# Computed surface energy, mean nearest-neighbour distance and density of states near the Fermi level of films that contain titanium

This table lists surface energy, mean nearest-neighbour distance and density of states near the Fermi level for 10 films that contain titanium. All values were calculated with PBEsol in GPAW.

```
crystal,crystal structure,film,surface energy (J/m²),mean nearest-neighbour distance (Å),DOS within 0.2 eV of the Fermi level (states/eV per atom)
TiTaAl2C4(010),C2/m,7.7 Å,2.9,2.0969,0.350
TiAl3(111),Cu3Au type,11.4 Å,1.1,2.7251,0.387
HfTiSi4(110),F222,8.5 Å,2.4,2.5347,0.593
TiSi(010),Cmmm,16.5 Å,1.4,2.6197,0.646
TiNbSi4(100),Amm2,5.3 Å,2.2,2.4883,0.663
TiCoSi(010),Pnma,5.5 Å,2.7,2.3492,0.757
TiTaSi2(11-20),P-6m2,4.4 Å,2.1,2.5537,0.911
Ti3Be2Ga(10-10),P-3m1,14.6 Å,2.2,2.4598,0.987
Ti2AlSi3(010),Amm2,3.6 Å,2.2,2.5047,1.004
TiNbCu2(100),P2/m,9.6 Å,2.4,2.6097,1.091
```

- The surface energies mostly run against the mean nearest-neighbour distances. A crystal with a larger mean nearest-neighbour distance usually has a lower surface energy.
- Compare HfTiSi4(110) with Ti3Be2Ga(10-10). The mean nearest-neighbour distance of HfTiSi4(110), 2.5347 Å, is larger than the 2.4598 Å of Ti3Be2Ga(10-10). The surface energy of HfTiSi4(110), 2.4 J/m², is higher than the 2.2 J/m² of Ti3Be2Ga(10-10). This goes against the tendency.
- TiSi(010) and TiNbCu2(100) are close in mean nearest-neighbour distance (2.6197 Å and 2.6097 Å). They are far apart in surface energy (1.4 J/m² and 2.4 J/m²).